**Elastic constant C12, effective electron mass, elastic constant C11 and volume per atom of crystals that contain sulfur**

For 11 crystals that contain sulfur, we calculated the elastic constant C12, effective electron mass, elastic constant C11 and volume per atom with PBEsol, using the unnamed plane-wave code. The results are collected in the following table.

| crystal | structure | C12 (GPa) | electron mass (mₑ) | C11 (GPa) | volume per atom (Å³) |
|---|---|---|---|---|---|
| HfSnS4 | I-4 | 2.28 | 0.6 | 17 | 27.8 |
| MgAg2SnS4 | I-42m | 56.15 | 0.1 | 71 | 23.2 |
| Cu2S | Pn-3m | 75.24 | 0.2 | 78 | 19.3 |
| Na2BeSnS4 | I-4 | 28.49 | 0.4 | 78 | 22.1 |
| MgGaInS4 | R3m | 64.21 | 0.2 | 90 | 21.4 |
| Zn4CdSe2S3 | R3m | 51.78 | 0.1 | 106 | 21.5 |
| Zn3CdSe2S2 | R3m | 47.34 | 0.1 | 106 | 22.1 |
| TaCu3S4 | I-42m | 84.06 | 0.5 | 113 | 18.2 |
| AlAg2BS4 | I-4 | 76.61 | 0.2 | 116 | 18.1 |
| BaSrCu2S2F2 | P4mm | 34.75 | 0.5 | 132 | 17.2 |
| TiSiS4 | I4_1/amd | 38.01 | 1.2 | 151 | 18.8 |

In most cases, the crystal with the higher elastic constant C11 has the smaller volume per atom. Zn3CdSe2S2 and Cu2S go against this tendency. With an elastic constant C11 of 106 GPa, Zn3CdSe2S2 is above Cu2S (78 GPa), while the volume per atom of Zn3CdSe2S2, 22.1 Å³, is larger than that of Cu2S, 19.3 Å³. Splitting the table helps here: the 3 crystals that contain tin have an average volume per atom of 24.4 Å³, the other crystals one of 19.6 Å³. The largest volume per atom in the table belongs to HfSnS4, with 27.8 Å³, and the smallest to BaSrCu2S2F2, with 17.2 Å³.